Calculated Poisson's ratio, Debye temperature, basal-plane phonon-limited resistivity at 300 K and maximum zone-centre phonon frequency without LO shift for crystals of four elements

This table reports calculated Poisson's ratio, Debye temperature, basal-plane phonon-limited resistivity at 300 K and maximum zone-centre phonon frequency without LO shift for 11 crystals of four elements. The calculations used PBEsol in the unnamed plane-wave code.

| crystal | Poisson's ratio | elastic Debye temperature (K) | basal-plane phonon-limited resistivity at 300 K (μΩ cm) | max. phonon at Γ, no LO shift (cm⁻¹) |
|---|---|---|---|---|
| ZrHf2C2N (P-3m1) | 0.1967 | 595.76 | 9 | 643 |
| Hf2TiC2N (P-3m1) | 0.1938 | 628.31 | 9 | 668 |
| V3Al2WC2 (P3m1) | 0.2087 | 633.71 | 13 | 710 |
| V3Ga2WC2 (P3m1) | 0.2356 | 556.96 | 14 | 709 |
| VWSi2Ge2 (P4/mmm) | 0.1765 | 573.44 | 15 | 388 |
| HfTa3Al2C2 (P3m1) | 0.2247 | 453.26 | 16 | 671 |
| TaAlCoPt (P4mm) | 0.2933 | 389.92 | 17 | 354 |
| ZrHf2TiN4 (I-4m2) | 0.2458 | 601.45 | 17 | 561 |
| HfNbV2N4 (P3m1) | 0.2584 | 690.54 | 20 | 690 |
| HfMoCN (P3m1) | 0.2505 | 588.60 | 27 | 717 |
| VMoSiC (P3m1) | 0.2968 | 607.40 | 51 | 653 |

The data show a tendency for the basal-plane phonon-limited resistivity at 300 K to be higher in crystals whose Poisson's ratio is higher. ZrHf2C2N and VWSi2Ge2 depart from this tendency. ZrHf2C2N has the higher Poisson's ratio (0.1967 against 0.1765), yet its basal-plane phonon-limited resistivity at 300 K (9 μΩ cm) is lower than that of VWSi2Ge2 (15 μΩ cm). With almost equal Poisson's ratio, 0.2933 for TaAlCoPt and 0.2968 for VMoSiC, the two crystals still differ markedly in basal-plane phonon-limited resistivity at 300 K, at 17 μΩ cm and 51 μΩ cm.